Longitudinal speed of sound and minimum optical phonon frequency of crystals of space group Pa-3

Below are longitudinal speed of sound and minimum optical phonon frequency of 12 crystals of space group Pa-3. The values come from PET-OMAD-S calculations run in UPET 0.3.1.

| crystal | longitudinal speed of sound (km/s) | min. optical phonon at Γ (cm⁻¹) |
|---|---|---|
| GeO2 | 8.322 | 180.7 |
| SnO2 | 6.710 | 96.5 |
| CoSe2 | 5.361 | 108.3 |
| NiAs2 | 5.115 | 95.4 |
| PdAs2 | 4.934 | 92.5 |
| PtAs2 | 4.797 | 98.6 |
| RuTe2 | 4.754 | 90.9 |
| OsTe2 | 4.641 | 92.0 |
| GaAs | 4.388 | 67.5 |
| PtSb2 | 4.029 | 70.3 |
| SiSb2 | 3.738 | 48.8 |
| AuSb2 | 3.400 | 45.5 |

Minimum optical phonon frequency and longitudinal speed of sound tend to rise together: where minimum optical phonon frequency is higher, longitudinal speed of sound is usually higher. PtAs2 and NiAs2 go against this tendency. PtAs2 has the higher minimum optical phonon frequency (98.6 cm⁻¹ against 95.4 cm⁻¹), yet its longitudinal speed of sound is lower: 4.797 km/s against 5.115 km/s.